### Mean nearest-neighbour distances across crystals of space group F-43m that contain silicon

We calculate the mean nearest-neighbour distances of 15 crystals of space group F-43m that contain silicon with MACE-MPA-0, running MACE, and collect the results in this table. We derive the mean atomic mass from the chemical formula, not from the calculations.

```
crystal    mean nearest-neighbour distance (Å)  mean atomic mass (u)
Na2CdSi                                 2.9971                    47
SiSn6O8                                 1.9612                    58
CrFeCoSi                                2.4258                    49
SiPb6O8                                 2.0255                    93
Si8Ge7C                                 2.2776                    47
TiNi4SiO8                               1.8460                    31
Mg4SiSnO8                               1.8909                    27
Si7SnC8                                 1.9138                    26
Mg4SiPbO8                               1.9125                    33
Mn2RuSi                                 2.5051                    60
WSiO4                                   1.6813                    46
SiCO4                                   1.4125                    17
SiSnSe4                                 2.3427                    77
Mg4SiGeO8                               1.8375                    23
MnAlNiSi                                2.4587                    42
```

The mean atomic mass and the mean nearest-neighbour distance tend to rise together: a higher mean atomic mass usually comes with a larger mean nearest-neighbour distance. The tendency does not hold for SiPb6O8 and Na2CdSi. Although SiPb6O8 has a higher mean atomic mass (93 u, against 47 u for Na2CdSi), its mean nearest-neighbour distance of 2.0255 Å is smaller than the 2.9971 Å of Na2CdSi.